Calculated Poisson's ratio, Young's modulus and elastic constant C11 of crystals that contain lithium

We report here the Poisson's ratio, Young's modulus and elastic constant C11 of 10 crystals that contain lithium. Each value comes from a PET-MAD-S 1.6 calculation run in UPET. These calculations say nothing about whether all of the crystals can be made, and some of them have so far been described only on paper.

| crystal | structure | Poisson's ratio | Young's modulus (GPa) | C11 (GPa) |
|---|---|---|---|---|
| Li3Au | Fm-3m | 0.367 | 29.67 | 40.61 |
| LiAgCl2 | R-3m | 0.336 | 38.53 | 54.85 |
| Li2GeN2 | I4/mmm | 0.338 | 44.17 | 67.89 |
| Li2ZnAl | Heusler | 0.266 | 54.20 | 42.05 |
| LiAl2Cu | P-3m1 | 0.177 | 71.25 | 142.60 |
| NaLiVBiO6 | R3 | 0.229 | 86.79 | 190.80 |
| Li2AlRh | F-43m | 0.298 | 100.05 | 109.28 |
| Li2NbVO6 | R3 | 0.293 | 127.21 | 188.35 |
| LiZnP | half-Heusler | 0.174 | 130.34 | 130.85 |
| NaLiCo2O4 | R-3m | 0.243 | 229.72 | 340.51 |

There is a general tendency for the elastic constant C11 to be higher in crystals whose Young's modulus is higher. An exception is found in LiZnP and NaLiVBiO6. The Young's modulus is 130.34 GPa for LiZnP and 86.79 GPa for NaLiVBiO6, so LiZnP has the higher Young's modulus, while its elastic constant C11, 130.85 GPa, is lower than that of NaLiVBiO6, 190.80 GPa. Among the entries, 3 contain oxygen. Their mean Young's modulus is 147.91 GPa, compared with 66.89 GPa for the rest.